Crystals that contain tantalum: maximum zone-centre phonon frequency without LO shift, density and Debye temperature

Using PET-OMat-S as implemented in UPET 0.3.1, we obtain the maximum zone-centre phonon frequency without LO shift, density and Debye temperature of 9 crystals that contain tantalum, shown in the table.

```
crystal                max. phonon at Γ, no LO shift (cm⁻¹)  density (g/cm³)  elastic Debye temperature (K)
Ti2Ta3C5 (C2/m)                                      661.83           10.690                         616.91
Ta3V3N4 (P4mm)                                       661.16           11.207                         435.69
TaNbN2 (P-6)                                         659.61           10.720                         578.63
Hf2TaSiC2 (P3m1)                                     645.56           11.653                         443.41
ZrTaV2Si8 (C222)                                     449.43            5.794                         592.41
TiTaW2Si4 (Pmm2)                                     408.67            9.638                         341.32
TaGaCd2P4 (Pmm2)                                     389.38            5.172                         216.20
TaIrSi (half-Heusler)                                283.53           12.639                         312.74
TaNbRu2 (P2/m)                                       229.99           12.276                         339.67
```

Ti2Ta3C5 has the highest maximum zone-centre phonon frequency without LO shift in the table (661.83 cm⁻¹), and TaNbRu2 has the lowest maximum zone-centre phonon frequency without LO shift (229.99 cm⁻¹). Crystals with a higher maximum zone-centre phonon frequency without LO shift tend to have a higher Debye temperature as well, although the trend is not strict. Ta3V3N4 departs from this trend: its maximum zone-centre phonon frequency without LO shift is higher than that of ZrTaV2Si8 (661.16 cm⁻¹ against 449.43 cm⁻¹), yet its Debye temperature is lower (435.69 K against 592.41 K). Ti2Ta3C5 and Ta3V3N4 have nearly the same maximum zone-centre phonon frequency without LO shift (661.83 cm⁻¹ and 661.16 cm⁻¹), but their Debye temperature differs clearly (616.91 K against 435.69 K).